# Results for point defects in crystals that contain oxygen: substitution energy and change in volume per atom

Listed below are the substitution energy and change in volume per atom of 11 point defects in crystals that contain oxygen, each computed at the PET-OMat-S level with UPET.

```json
[
  {"crystal": "IrO2", "crystal structure": "rutile", "defect": "Ga-doped, cell of 24 atoms", "substitution energy (eV)": -2.5, "change in volume (%)": -0.638},
  {"crystal": "ZnCdSiGeO6", "crystal structure": "R3", "defect": "Al-doped, cell of 40 atoms", "substitution energy (eV)": -2.3, "change in volume (%)": -3.545},
  {"crystal": "Na3BiO4", "crystal structure": "P2/c", "defect": "Li-doped, cell of 32 atoms", "substitution energy (eV)": -0.3, "change in volume (%)": -1.610},
  {"crystal": "In2O3", "crystal structure": "R-3c", "defect": "Sn-doped, cell of 30 atoms", "substitution energy (eV)": 0.3, "change in volume (%)": 0.381},
  {"crystal": "CsRbSb2O6", "crystal structure": "Fm-3m", "defect": "Tl-doped, cell of 40 atoms", "substitution energy (eV)": 1.6, "change in volume (%)": 0.333},
  {"crystal": "ScAlO3", "crystal structure": "R3c", "defect": "Si-doped, cell of 40 atoms", "substitution energy (eV)": 1.9, "change in volume (%)": -1.306},
  {"crystal": "GeSnO4", "crystal structure": "Pmn2_1", "defect": "In-doped, cell of 24 atoms", "substitution energy (eV)": 2.1, "change in volume (%)": 1.454},
  {"crystal": "ZnGaNO", "crystal structure": "Pca2_1", "defect": "As-doped, cell of 32 atoms", "substitution energy (eV)": 2.2, "change in volume (%)": 4.806},
  {"crystal": "SrTi2PbO6", "crystal structure": "P4mm", "defect": "Bi-doped, cell of 40 atoms", "substitution energy (eV)": 4.3, "change in volume (%)": 3.114},
  {"crystal": "MgGeO3", "crystal structure": "R-3", "defect": "Ag-doped, cell of 40 atoms", "substitution energy (eV)": 6.5, "change in volume (%)": 2.367},
  {"crystal": "LuAl3O6", "crystal structure": "R3", "defect": "Hg-doped, cell of 40 atoms", "substitution energy (eV)": 8.0, "change in volume (%)": 2.322}
]
```

The change in volume per atom ranged from −3.545 % for Al-doped ZnCdSiGeO6 to 4.806 % for As-doped ZnGaNO. In most cases, a larger change in volume per atom was accompanied by a higher substitution energy. The trend was broken by As-doped ZnGaNO and Hg-doped LuAl3O6: although the change in volume per atom was larger for As-doped ZnGaNO (4.806 %) than for Hg-doped LuAl3O6 (2.322 %), the substitution energy of As-doped ZnGaNO was lower, at 2.2 eV against 8.0 eV. A further exception was found for Ga-doped IrO2 and Li-doped Na3BiO4. Although the change in volume per atom of Ga-doped IrO2 was larger (−0.638 % vs. −1.610 %), its substitution energy of −2.5 eV was lower than the −0.3 eV of Li-doped Na3BiO4. The defects carried no charge, and the pure elements served as the reference for exchanged atoms in their energies.